Single layers that contain sulfur: effective hole mass and ionisation energy

We report here the effective hole mass and ionisation energy of 6 single layers that contain sulfur, as calculated at the r2SCAN level in GPAW.

```
crystal   hole mass (mₑ)  ionisation energy (eV)
Hf3Se2S4           0.237                     6.3
Hf2Se3S            0.215                     6.1
In6Se5S            3.561                     6.2
GaSBr              0.439                     6.7
PbS                0.191                     4.6
GeSeS              0.360                     6.1
```

Broadly speaking, the ionisation energy follows the effective hole mass: where one is larger, the other is usually higher. This tendency is not without exceptions. In6Se5S has a larger effective hole mass than Hf3Se2S4 (3.561 mₑ against 0.237 mₑ), yet its ionisation energy is lower (6.2 eV against 6.3 eV). Values of the effective hole mass range from 0.191 mₑ for PbS to 3.561 mₑ for In6Se5S.